This screening covered 10 films with (0001) faces. Their surface energy, mean nearest-neighbour distance and ionisation energy were computed with PBEsol in the unnamed plane-wave code and are collected in the table.

```
crystal            crystal structure    film  surface energy (J/m²)  mean nearest-neighbour distance (Å)  ionisation energy (eV)
GeO2(0001)                    P3_221   7.6 Å                    0.8                               1.7585                     8.2
MgNiO3(0001)                     R-3   9.0 Å                    0.8                               1.8818                     7.4
LiNbO3(0001)                     R-3   4.7 Å                    0.3                               1.8974                     6.6
TiZnO3(0001)                     R-3   9.2 Å                    0.6                               1.8843                     6.5
Ge3N4(0001)                   P6_3/m   4.6 Å                    2.2                               1.7885                     6.1
Sn3N4(0001)                   P6_3/m   8.6 Å                    1.7                               2.0108                     5.8
Te(0001)                      P3_221   6.0 Å                    0.2                               3.0305                     5.4
Si3As3N(0001)                 P6_3/m   7.7 Å                    0.4                               2.0365                     4.7
GeSb2Te4(0001)                  R-3m  12.9 Å                    0.4                               2.9583                     4.3
GeSb2Te2Se2(0001)               R-3m  13.0 Å                    0.3                               2.8734                     4.2
```

- Crystals with a higher ionisation energy tend to have a smaller mean nearest-neighbour distance, though not without exceptions.
- LiNbO3(0001) goes against the trend when set beside Ge3N4(0001). Its ionisation energy is higher, 6.6 eV against 6.1 eV, while its mean nearest-neighbour distance is larger, 1.8974 Å against 1.7885 Å.
- The ionisation energy ranges from 4.2 eV for GeSb2Te2Se2(0001) to 8.2 eV for GeO2(0001).